### Calculated density, c-axis phonon-limited resistivity at 300 K and Drude plasma energy of crystals of three elements

For 11 crystals of three elements, the density, c-axis phonon-limited resistivity at 300 K and Drude plasma energy were obtained from r2SCAN calculations carried out with the unnamed plane-wave code, and the results are collected in the following table. The mean atomic mass given in the table is derived from the composition rather than from the calculations.

| crystal | structure | density (g/cm³) | c-axis phonon-limited resistivity at 300 K (μΩ cm) | mean atomic mass (u) | Drude plasma energy (eV) |
|---|---|---|---|---|---|
| LaAlGa | P-6m2 | 5.279 | 66.31 | 79 | 3.784 |
| Ti2NiMo | P4/mmm | 7.134 | 38.02 | 63 | 4.610 |
| MgNbPt2 | P4/mmm | 13.310 | 8.10 | 127 | 5.542 |
| Ti3Ru2W | P4/mmm | 9.836 | 14.61 | 88 | 5.599 |
| Al3Co2Ru | P4/mmm | 6.917 | 5.67 | 50 | 4.460 |
| LaCo2Ge2 | I4/mmm | 7.854 | 11.79 | 80 | 3.832 |
| SrPtAs | P6_3/mmc | 8.345 | 524.41 | 119 | 4.786 |
| CoPdO2 | R-3m | 8.007 | 961.21 | 49 | 3.775 |
| ZrMoC2 | P-6m2 | 7.687 | 22.04 | 53 | 3.068 |
| In4CuAu | P4/mmm | 8.970 | 7.25 | 120 | 7.448 |
| YHfN2 | R-3m | 9.523 | 11.33 | 74 | 6.399 |

At the upper end of the range of Drude plasma energies stands In4CuAu with 7.448 eV, and at the lower end ZrMoC2 with 3.068 eV. A higher density is usually accompanied by a higher Drude plasma energy in this table. Not every crystal fits. MgNbPt2 has a higher density than In4CuAu (13.310 g/cm³ against 8.970 g/cm³), but a lower Drude plasma energy (5.542 eV against 7.448 eV). CoPdO2 and Ti2NiMo also run against the tendency: the density is higher for CoPdO2, at 8.007 g/cm³ compared with 7.134 g/cm³, while the Drude plasma energy of CoPdO2, 3.775 eV, is lower than that of Ti2NiMo, 4.610 eV. Averaged over the 3 crystals that contain cobalt, the Drude plasma energy is 4.022 eV. For the remaining crystals the average is 5.154 eV.